# Results for crystals that contain hafnium: volume per atom and density of states near the Fermi level

Calculations with PBE in SIESTA give the volume per atom and density of states near the Fermi level of 12 crystals that contain hafnium. The table collects the results.

```
crystal	volume per atom (Å³)	DOS within 0.2 eV of the Fermi level (states/eV per atom)
ZrHf3C4 (P4/mmm)	12.7	0.142
Zr2HfTaN4 (P4mm)	11.7	0.341
HfWO4 (Cmmm)	12.2	0.775
Hf2NbMoN4 (P-6m2)	11.1	0.449
Cs2HfTiBr6 (P-3m1)	32.1	0.236
Hf3CN (R-3)	14.5	0.662
ZrHfC2 (P4/nmm)	12.8	0.146
HfNbGe2O6 (P4/mmm)	13.4	0.358
HfAl3 (I4/mmm)	17.2	0.297
HfTi (CsCl type)	19.7	2.274
HfPt (CsCl type)	18.5	0.807
ZrHf2RuN4 (Pmmm)	11.5	0.349
```

The volume per atom spans a range from 11.1 Å³ for Hf2NbMoN4 to 32.1 Å³ for Cs2HfTiBr6. No clear connection between the density of states near the Fermi level and the volume per atom can be seen here. We may divide the table into two groups. The 4 crystals that contain zirconium have a mean volume per atom of 12.2 Å³. The others have one of 17.3 Å³. We note that PBE usually overestimates volumes slightly. The densities are then slightly too low.